The densities of states near the Fermi level of 13 crystals that contain silver were calculated with LAK, using VASP, and are collected in the table. The crystal structures had previously been relaxed with r2SCAN. The mean atomic mass is not a calculated result. It follows from the formula.

| crystal | structure | mean atomic mass (u) | DOS within 0.2 eV of the Fermi level (states/eV per atom) |
|---|---|---|---|
| Ta5Ag3 | C2/m | 153.5 | 0.794 |
| Ag3W5 | C2/m | 155.4 | 0.636 |
| In2Ag3Sn | P4/mmm | 112.0 | 0.340 |
| CuAgPdSn | Pm | 99.1 | 0.332 |
| In5AgTe3 | P-62m | 118.3 | 0.323 |
| AgAuPd4Sn4 | Pm | 120.5 | 0.303 |
| Al3Ni2Ag | P2/m | 51.0 | 0.303 |
| InAg6Si | P4/mmm | 98.8 | 0.269 |
| MgZnAg6 | P4/mmm | 92.1 | 0.249 |
| Cu2AgSn | R-3m | 88.4 | 0.214 |
| Al5Cu4Ag | C2/m | 49.7 | 0.196 |
| La2ZnAgSb4 | P-4m2 | 117.3 | 0.175 |
| In3AgSe2N2 | P-4m2 | 79.8 | 0.122 |

There is a general tendency for the density of states near the Fermi level to increase with the mean atomic mass. The tendency does not hold for La2ZnAgSb4 and Al3Ni2Ag. Although La2ZnAgSb4 has the higher mean atomic mass of the two (117.3 u, 51.0 u), its density of states near the Fermi level of 0.175 states/eV per atom is lower than the 0.303 states/eV per atom of Al3Ni2Ag. Likewise, AgAuPd4Sn4 and In2Ag3Sn do not follow the pattern. AgAuPd4Sn4 has the higher mean atomic mass, 120.5 u against 112.0 u. Its density of states near the Fermi level, however, is lower than the one obtained for In2Ag3Sn: 0.303 states/eV per atom compared with 0.340 states/eV per atom. At 0.794 states/eV per atom, the density of states near the Fermi level of Ta5Ag3 is the highest in the table. That of In3AgSe2N2, 0.122 states/eV per atom, is the lowest.